This page collects calculated elastic constant C11, maximum zone-centre phonon frequency without LO shift, elastic constant C33 and Debye temperature for 10 crystals of space group I4/mmm. The calculations used PBEsol in the unnamed code.

| crystal | C11 (GPa) | max. phonon at Γ, no LO shift (cm⁻¹) | C33 (GPa) | elastic Debye temperature (K) |
|---|---|---|---|---|
| Sn5Te4Se | 85 | 127.46 | 134 | 223 |
| YSc2InAs4 | 180 | 236.67 | 154 | 322 |
| Ti3Pd2 | 182 | 263.51 | 182 | 350 |
| NiAgRh2 | 282 | 249.83 | 261 | 361 |
| NbAl5Pt2 | 217 | 349.91 | 236 | 378 |
| MnCo5Pd2 | 370 | 294.31 | 271 | 464 |
| TaAl3 | 260 | 360.34 | 291 | 521 |
| FeCo4Ni4 | 413 | 284.87 | 308 | 523 |
| HfTa2C3 | 587 | 653.32 | 710 | 584 |
| Mn2Al | 396 | 392.68 | 302 | 678 |

HfTa2C3 has the highest elastic constant C33 here (710 GPa). Sn5Te4Se has the lowest (134 GPa). On the whole, the elastic constant C33 is higher in crystals whose elastic constant C11 is higher. NiAgRh2 breaks the pattern when set beside TaAl3. Its elastic constant C11 is higher (282 GPa against 260 GPa). Its elastic constant C33, however, is lower (261 GPa against 291 GPa).